Calculated formation energies for crystals that contain tin

For 10 crystals that contain tin I calculated the formation energies with PBEsol, using VASP. The results are in the table. The mean atomic mass in the table is not a calculated result. It follows from the formula. Whether every crystal here can actually be made is not something these calculations show. Some are only known on paper.

| crystal | mean atomic mass (u) | formation energy (eV/atom) |
|---|---|---|
| NiSnC (half-Heusler) | 63.1 | 1.2057 |
| Sn3P2N2 (P2_1/m) | 63.7 | 0.2034 |
| Zn2HgSn (Cm) | 112.5 | 0.0956 |
| GeSn (R3m) | 95.7 | 0.0888 |
| GeSn2N4 (I-42d) | 52.3 | 0.0695 |
| CuAg2Sn3 (P6_3/mmc) | 105.9 | -0.0287 |
| NiCu2Sn (Amm2) | 76.1 | -0.0964 |
| GeSn2Te2Se2 (C2/m) | 103.3 | -0.2173 |
| ZnSn2Pb3Se6 (P4mm) | 116.5 | -0.4394 |
| KRuSn2O6 (P4/mmm) | 47.4 | -1.0171 |

Of all entries, NiSnC comes out with the highest formation energy (1.2057 eV/atom). The lowest formation energy is that of KRuSn2O6, at -1.0171 eV/atom. The formation energy and the mean atomic mass do not appear to be related in any clear way here.